**Density of states near the Fermi level, density and volume per atom calculated for crystals that contain rhenium**

Listed below are the density of states near the Fermi level, density and volume per atom of 16 crystals that contain rhenium. The values were calculated with SIESTA 5.4.2 at the vdW-DF-cx level. Unlike the other quantities, the mean atomic mass is fixed by the chemical formula and requires no calculation.

| crystal | structure | DOS within 0.2 eV of the Fermi level (states/eV per atom) | density (g/cm³) | mean atomic mass (u) | volume per atom (Å³) |
|---|---|---|---|---|---|
| ReTe2 | P6_3/mmc | 1.00 | 9.5 | 147.1 | 25.772 |
| ReMo2 | Fmmm | 0.89 | 13.7 | 126.0 | 15.252 |
| CoRe6Mo | P-6m2 | 0.85 | 18.5 | 159.0 | 14.247 |
| ReMoS4 | R3m | 0.65 | 6.6 | 68.4 | 17.300 |
| ReSeS | P-3m1 | 0.65 | 8.9 | 99.1 | 18.397 |
| ReMoTe4 | P-6m2 | 0.61 | 8.8 | 132.1 | 24.952 |
| ReMoSe4 | P-6m2 | 0.58 | 8.3 | 99.7 | 19.962 |
| ReWTe4 | P-6m2 | 0.58 | 9.8 | 146.7 | 24.945 |
| PtReTe2Se2 | Pm | 0.56 | 9.5 | 132.4 | 23.092 |
| PtReS4 | P2/m | 0.54 | 8.0 | 84.9 | 17.549 |
| ReMoS4 | Pm | 0.47 | 6.6 | 68.4 | 17.297 |
| ReMoS4 | Cm | 0.44 | 6.6 | 68.4 | 17.339 |
| TaReWP3 | Cm | 0.40 | 12.1 | 107.3 | 14.715 |
| Re2SeS3 | Cm | 0.28 | 8.4 | 91.3 | 18.067 |
| Na2ReMoO6 | R-3 | 0.27 | 6.1 | 42.4 | 11.537 |
| ReWO6 | P4/mmm | 0.16 | 7.1 | 58.3 | 13.532 |

Crystals with a higher density of states near the Fermi level tend to show a higher mean atomic mass as well. This tendency is not followed by ReMoS4 (R3m) and TaReWP3. Although the density of states near the Fermi level of ReMoS4 (R3m) is higher (0.65 states/eV per atom against 0.40 states/eV per atom), its mean atomic mass of 68.4 u is lower than the 107.3 u of TaReWP3. For the 3 crystals that contain tungsten, the density of states near the Fermi level averages 0.38 states/eV per atom, against 0.60 states/eV per atom for all other entries. The densities of states near the Fermi level range from 0.16 states/eV per atom for ReWO6 to 1.00 states/eV per atom for ReTe2.